### Crystals that contain scandium and their calculated shear modulus, formation energy and transverse speed of sound

For 9 crystals that contain scandium, we calculated the shear modulus, formation energy and transverse speed of sound with MACE-MPA-0, using MACE 0.3.16. The results are collected in the table below.

| crystal | structure | shear modulus (GPa) | formation energy (eV/atom) | transverse speed of sound (km/s) |
|---|---|---|---|---|
| ScGa5N6 | Cm | 83.5 | -0.69 | 3.9 |
| LuSc2TaO7 | C222_1 | 89.4 | -3.52 | 3.6 |
| ScAl3Ga2B2N8 | Cm | 104.3 | -0.98 | 5.0 |
| La2YScO6 | Pm | 35.9 | -3.59 | 2.7 |
| Sc2N | I4_1/amd | 78.6 | -1.31 | 4.7 |
| Sc2B2S5O | C2 | 27.6 | -1.37 | 3.2 |
| MgScAu6 | P-3m1 | 29.8 | -0.49 | 1.4 |
| ScIn2N3 | Cc | 45.0 | -0.53 | 2.8 |
| ScNbO4 | P2/c | 61.4 | -3.19 | 3.6 |

Within this table, the formation energy and the shear modulus show no clear relation.